## Distance to the site's neighbours, gap between filled and empty levels and change in volume per atom for silver-doped crystals

Calculations with r2SCAN+D3(BJ)-ATM in the unnamed code gave the distance to the site's neighbours, gap between filled and empty levels and change in volume per atom shown here. The set covers 8 silver-doped crystals.

```
crystal,crystal structure,defect,mean distance to neighbours (Å),gap between filled and empty levels (eV),change in volume (%)
CdSe,rock salt,"Ag-doped, cell of 32 atoms",2.84,0.00,-0.512
ScAuSn,half-Heusler,"Ag-doped, cell of 48 atoms",2.79,0.19,0.038
InCuTe2,I-42d,"Ag-doped, cell of 32 atoms",2.75,0.47,1.454
SrSiO3,cubic perovskite,"Ag-doped, cell of 40 atoms",2.59,0.00,-0.546
ZnS,zinc blende,"Ag-doped, cell of 54 atoms",2.46,0.00,0.563
Cu2ZnSnS4,I-4,"Ag-doped, cell of 32 atoms",2.45,0.00,-0.718
CuBC4N4,P-43m,"Ag-doped, cell of 40 atoms",2.20,3.44,4.566
LaAlO3,R-3c,"Ag-doped, cell of 40 atoms",2.08,1.08,3.592
```

Group 1: the 3 crystals that contain copper, mean gap between filled and empty levels 1.30 eV. Group 2: all others, mean gap between filled and empty levels 0.25 eV. In most cases, where the gap between filled and empty levels is larger, the change in volume per atom is larger. Ag-doped ScAuSn goes against this. Its gap between filled and empty levels is larger than that of Ag-doped ZnS (0.19 eV against 0.00 eV). Yet its change in volume per atom is smaller (0.038 % against 0.563 %).